Table of minimum direct gap and volume per atom for crystals that contain tellurium

This table holds minimum direct gap and volume per atom for 13 crystals that contain tellurium. The values come from r2SCAN+D4 calculations in VASP 6.6.1. No calculation enters the mean atomic mass, which follows from the formula.

<table>
<tr><th>crystal</th><th>structure</th><th>minimum direct gap (eV)</th><th>volume per atom (Å³)</th><th>mean atomic mass (u)</th></tr>
<tr><td>InTe</td><td>P-6m2</td><td>0.77</td><td>36.296</td><td>121.21</td></tr>
<tr><td>Al2TeSe</td><td>P6_3mc</td><td>1.86</td><td>28.287</td><td>65.13</td></tr>
<tr><td>GaIn3Te4</td><td>P3m1</td><td>0.58</td><td>34.828</td><td>115.57</td></tr>
<tr><td>MgHgTe2</td><td>P3m1</td><td>0.64</td><td>34.237</td><td>120.02</td></tr>
<tr><td>Sb2Te2Se</td><td>R3m</td><td>0.55</td><td>30.860</td><td>115.54</td></tr>
<tr><td>Mg3Te2Se</td><td>P3m1</td><td>2.54</td><td>30.733</td><td>67.85</td></tr>
<tr><td>MgCdTe2</td><td>P-4m2</td><td>2.04</td><td>34.086</td><td>97.98</td></tr>
<tr><td>K3NaTe2O6</td><td>P-3</td><td>4.23</td><td>17.953</td><td>40.96</td></tr>
<tr><td>ZnTe</td><td>zinc blende</td><td>1.86</td><td>28.187</td><td>96.49</td></tr>
<tr><td>La2Te2S</td><td>R-3m</td><td>1.53</td><td>35.882</td><td>113.02</td></tr>
<tr><td>TeO3</td><td>R-3c</td><td>2.05</td><td>11.333</td><td>43.90</td></tr>
<tr><td>GaTe</td><td>R3m</td><td>1.11</td><td>30.642</td><td>98.66</td></tr>
<tr><td>Rb3TeF</td><td>Pm-3m</td><td>2.83</td><td>33.417</td><td>80.60</td></tr>
</table>

Where the volume per atom is larger, the mean atomic mass is mostly higher as well. Rb3TeF runs against this: its volume per atom is larger than that of GaTe (33.417 Å³ against 30.642 Å³), but its mean atomic mass is lower (80.60 u against 98.66 u). Mg3Te2Se and ZnTe also deviate. The volume per atom of Mg3Te2Se is larger (30.733 Å³ against 28.187 Å³), but its mean atomic mass, 67.85 u, is lower than the 96.49 u of ZnTe.